For 13 crystals that contain silicon, the elastic constant C33 and formation energy below were computed with SevenNet-l3i5+D3(BJ) using SevenNet.

| crystal | structure | C33 (GPa) | formation energy (eV/atom) |
|---|---|---|---|
| Hf2SiGeO8 | I-4m2 | 458 | -2.9591 |
| Hf2SiGeO8 | I-4 | 342 | -2.9439 |
| Zr2SiGeO8 | I-4m2 | 428 | -2.8539 |
| SiGeSn2O8 | I-4 | 197 | -1.8718 |
| Zn4SiSnO8 | I-4 | 144 | -1.7200 |
| Si5PbN8 | R-3m | 366 | -0.5156 |
| SiSnS4 | P-4m2 | 22 | -0.5014 |
| SiC | P6_3mc | 457 | -0.3146 |
| HfSi5C6 | P3m1 | 429 | -0.1969 |
| Ti2Si3C5 | R3m | 282 | -0.1898 |
| TiSiC2 | P6_3mc | 263 | -0.1093 |
| HfSiC2 | R3m | 313 | -0.0661 |
| Si4SnC5 | R3m | 433 | -0.0038 |

The highest formation energy belongs to Si4SnC5 (-0.0038 eV/atom), the lowest to Hf2SiGeO8 (I-4m2) (-2.9591 eV/atom). In this table, elastic constant C33 and formation energy show no clear relation. The elastic constant C33 hardly separates Zr2SiGeO8 (428 GPa) from HfSi5C6 (429 GPa), but the formation energy does: -2.8539 eV/atom against -0.1969 eV/atom.